**Calculated values of density and volume per atom for crystals of space group Pm-3m**

Calculations with PBE, performed in VASP, yield the density and volume per atom of the 12 crystals of space group Pm-3m listed below. Unlike the other columns, the mean atomic mass is obtained from the formula and not from calculation.

```
crystal   density (g/cm³)  mean atomic mass (u)  volume per atom (Å³)
Ir4Mo               14.10                 173.0                 20.37
CdBi3O              10.00                 151.1                 25.09
Cu3Au4              12.32                 139.8                 18.84
CdI4                 4.27                 124.0                 48.27
CaSn3Se4             5.36                  89.0                 27.57
Ga3RuMo              6.31                  81.2                 21.37
Lu3BeH3              6.97                  76.7                 18.28
Be3AuSn              5.99                  68.5                 18.99
Ca3GeN               3.06                  41.4                 22.45
Cu3OF3               5.63                  37.7                 11.11
ZnBe3Se              3.76                  34.3                 15.15
Mg3ZrN3              3.85                  29.5                 12.71
```

The highest density in the table belongs to Ir4Mo, with 14.10 g/cm³, and the lowest to Ca3GeN, with 3.06 g/cm³. Crystals with a higher density tend to have a higher mean atomic mass as well. An exception is Lu3BeH3 compared with CdI4. Although Lu3BeH3 has the higher density, 6.97 g/cm³ against 4.27 g/cm³, its mean atomic mass of 76.7 u is lower than the 124.0 u of CdI4. That CdI4 is less dense than Lu3BeH3, even with heavier atoms, is explained by the volumes per atom: 48.27 Å³ for CdI4 and 18.28 Å³ for Lu3BeH3. Another case of this kind concerns Be3AuSn and CaSn3Se4. Although the density of Be3AuSn (5.99 g/cm³) is higher than that of CaSn3Se4 (5.36 g/cm³), the mean atomic mass of Be3AuSn, 68.5 u, is lower than the 89.0 u found for CaSn3Se4. Comparing CaSn3Se4 with Be3AuSn, the heavier atoms of CaSn3Se4 would raise its density, but its volume per atom of 27.57 Å³, compared with 18.99 Å³, lowers it by more. The lower density of CaSn3Se4 results from this alone.